Below are degree of spin polarisation near the Fermi level, maximum atomic spin moment and density of states near the Fermi level for 7 crystals of four elements. They come from calculations with PBE+rVV10L, carried out in VASP. All structures had first been relaxed using PBE.

```
crystal    structure  degree of spin polarisation (%)  max. spin moment of an atom (μB)  DOS within 0.2 eV of the Fermi level (states/eV per atom)
TiMnBiAs        P3m1                                7                             3.288                                                       0.74
TiMnSbAs        P3m1                                9                             3.090                                                       0.69
Mn6FeIrN2      Fm-3m                               10                             2.816                                                       1.25
CrFeBP        Pmn2_1                               35                             1.194                                                       0.60
Hf3VCN3         Amm2                               12                             0.972                                                       0.36
La2AlRuO6     P4/mmm                               31                             0.591                                                       0.29
HfTiFe2H2       Amm2                               13                             0.311                                                       0.76
```

In most pairs of crystals, the one with the larger maximum atomic spin moment has the lower degree of spin polarisation near the Fermi level. The tendency does not hold for CrFeBP and HfTiFe2H2. Although CrFeBP has the larger maximum atomic spin moment, 1.194 μB compared with 0.311 μB, its degree of spin polarisation near the Fermi level of 35 % is higher than the 13 % of HfTiFe2H2. The highest degree of spin polarisation near the Fermi level in the table belongs to CrFeBP (35 %), the lowest to TiMnBiAs (7 %). The 3 crystals that contain manganese have a mean degree of spin polarisation near the Fermi level of 9 %, the others one of 23 %.

It should be kept in mind that calculations like these do not show which of the crystals can be made. Some have so far been described only on paper.